Calculated values of mean nearest-neighbour distance, band gap and density of states near the Fermi level for 6 films that contain arsenic follow. Method: PBEsol. Program: unnamed code.

| crystal | crystal structure | film | mean nearest-neighbour distance (Å) | band gap (eV) | DOS within 0.2 eV of the Fermi level (states/eV per atom) |
|---|---|---|---|---|---|
| SrPdAs(11-20) | P6_3/mmc | 8.5 Å | 2.6509 | 0.00 | 0.871 |
| BaPdAs(11-20) | – | 9 Å, Pd at the surface | 2.7107 | 0.00 | 0.773 |
| MoAs2(010) | C2/m | 4.9 Å | 2.5409 | 0.00 | 0.675 |
| Nb2AsP(010) | Imm2 | 11.9 Å | 2.5135 | 0.00 | 0.533 |
| Ni4BiAs3(100) | Imm2 | 9.2 Å | 2.3404 | 0.00 | 0.461 |
| BaCu4As2(10-10) | R-3m | 6.0 Å | 2.4768 | 0.00 | 0.350 |

As a rule, the mean nearest-neighbour distance is larger where the density of states near the Fermi level is higher. Against this, SrPdAs(11-20) has a higher density of states near the Fermi level than BaPdAs(11-20) (0.871 states/eV per atom against 0.773 states/eV per atom) but a smaller mean nearest-neighbour distance (2.6509 Å against 2.7107 Å).